### Point defects in crystals that contain sulfur: distance to the site's neighbours and maximum gap near the Fermi level

The table lists the distance to the site's neighbours and maximum gap near the Fermi level of 15 point defects in crystals that contain sulfur, all calculated with PBE+D3(BJ) in VASP.

| crystal | crystal structure | defect | mean distance to neighbours (Å) | max. gap near the Fermi level (eV) |
|---|---|---|---|---|
| HfSeS | P2/m | I-doped, cell of 24 atoms | 2.9474 | 0.48 |
| W3MoSe4S4 | Cm | Sb-doped, cell of 24 atoms | 2.7718 | 0.71 |
| SnS2 | CdI2 type | Sb-doped, cell of 27 atoms | 2.6318 | 0.25 |
| HfS2 | CdI2 type | Cl-doped, −3% biaxial strain in the (0001) plane, cell of 27 atoms | 2.6291 | 0.72 |
| HfSnS4 | P3m1 | 6.25% P | 2.6185 | 0.70 |
| ZrSnSe3S | Cm | Ta-doped, cell of 36 atoms | 2.5599 | 0.25 |
| W2TeS3 | P3m1 | As-doped, cell of 24 atoms | 2.5511 | 0.28 |
| WMoSe2S2 | Pm | As-doped, cell of 24 atoms | 2.5207 | 0.45 |
| WSeS | P6_3mc | Cl-doped, cell of 24 atoms | 2.5113 | 0.41 |
| Sb2S3 | Pnma | Ti-doped, cell of 40 atoms | 2.5066 | 0.84 |
| WMoTeS3 | P3m1 | P-doped, cell of 24 atoms | 2.4442 | 0.35 |
| Al2SeS | P3m1 | As-doped, cell of 48 atoms | 2.4161 | 0.68 |
| MoSeS | P-3m1 | P-doped, cell of 24 atoms | 2.4069 | 0.45 |
| Ga3InSe2S2 | P3m1 | P-doped, cell of 32 atoms | 2.3215 | 0.31 |
| GaInS2 | P6_3mc | 12.5% Si, +1.5% biaxial strain in the (0001) plane | 2.3191 | 0.50 |

Across this set, the maximum gap near the Fermi level does not follow the distance to the site's neighbours in any clear way. Nearly equal in distance to the site's neighbours, at 2.5113 Å and 2.5066 Å, Cl-doped WSeS and Ti-doped Sb2S3 still differ clearly in maximum gap near the Fermi level, at 0.41 eV and 0.84 eV. The 3 crystals that contain hafnium have a mean distance to the site's neighbours of 2.7317 Å, the others one of 2.4968 Å. Of all entries, I-doped HfSeS shows the largest distance to the site's neighbours and GaInS2 with 12.5% Si the smallest, with 2.9474 Å and 2.3191 Å respectively.